The table below lists the elastic constant C12 and lattice parameter a of 9 crystals of space group F-43m that contain gold. All values were calculated with PBEsol in the unnamed plane-wave code.

```
crystal   C12 (GPa)  a (Å)
InCu4Au       119.0   6.92
LiCdAuSn       72.4   6.70
CdAu5         128.1   7.65
LiZnAuSn       79.0   6.50
LiAu5         108.4   7.62
LiInAuSn       67.0   6.84
MnAlFeAu      158.7   5.99
LiScAuSn       87.1   6.62
LiAgAuSn       86.9   6.55
```

The highest elastic constant C12 in the table belongs to MnAlFeAu (158.7 GPa). The lowest elastic constant C12 belongs to LiInAuSn (67.0 GPa). In this table the lattice parameter a and the elastic constant C12 show no clear relation to each other. For the 6 crystals that contain lithium, the mean elastic constant C12 comes to 83.5 GPa. The remaining crystals give a mean of 135.3 GPa.